Calculated maximum shift of a host atom and defect formation energy for point defects in crystals that contain carbon

This table holds calculated values of the maximum shift of a host atom and defect formation energy for 8 point defects in crystals that contain carbon. The calculations were done in GPAW 26.7.0 at the PBEsol level.

```json
[
  {"crystal": "Y3InC", "crystal structure": "Pm-3m", "defect": "In vacancy, cell of 34 atoms", "max. shift of a host atom (Å)": 0.08, "defect formation energy (eV)": 3.821},
  {"crystal": "Si7Ge2C", "crystal structure": "Cm", "defect": "Ge-on-Si antisite (site 5 of 7), cell of 30 atoms", "max. shift of a host atom (Å)": 0.12, "defect formation energy (eV)": 0.171},
  {"crystal": "Si3GeSnC3", "crystal structure": "P3m1", "defect": "Si-on-C antisite (site 3 of 3), cell of 32 atoms", "max. shift of a host atom (Å)": 0.31, "defect formation energy (eV)": 1.421},
  {"crystal": "C", "crystal structure": "diamond", "defect": "H interstitial, cell of 55 atoms", "max. shift of a host atom (Å)": 0.35, "defect formation energy (eV)": 5.221},
  {"crystal": "Si4SnC5", "crystal structure": "R3m", "defect": "Si-on-C antisite (site 2 of 5), cell of 40 atoms", "max. shift of a host atom (Å)": 0.41, "defect formation energy (eV)": 4.171},
  {"crystal": "SiSnC2", "crystal structure": "P3m1", "defect": "C vacancy (site 5 of 6), cell of 35 atoms", "max. shift of a host atom (Å)": 0.43, "defect formation energy (eV)": 2.570},
  {"crystal": "Si2GeC", "crystal structure": "Pm", "defect": "Ge vacancy (site 3 of 3), cell of 23 atoms", "max. shift of a host atom (Å)": 0.44, "defect formation energy (eV)": 1.030},
  {"crystal": "Si2GeSnC2", "crystal structure": "P3m1", "defect": "Sn interstitial, cell of 25 atoms", "max. shift of a host atom (Å)": 2.11, "defect formation energy (eV)": 3.690}
]
```

The H interstitial in C has the highest defect formation energy of the table, 5.221 eV. At the other end is the Ge-on-Si antisite in Si7Ge2C, with 0.171 eV. The defect formation energy does not follow the maximum shift of a host atom in any clear way across this table. Averaged over the 4 crystals that contain germanium, the defect formation energy is 1.578 eV, compared with 3.946 eV for the remaining crystals.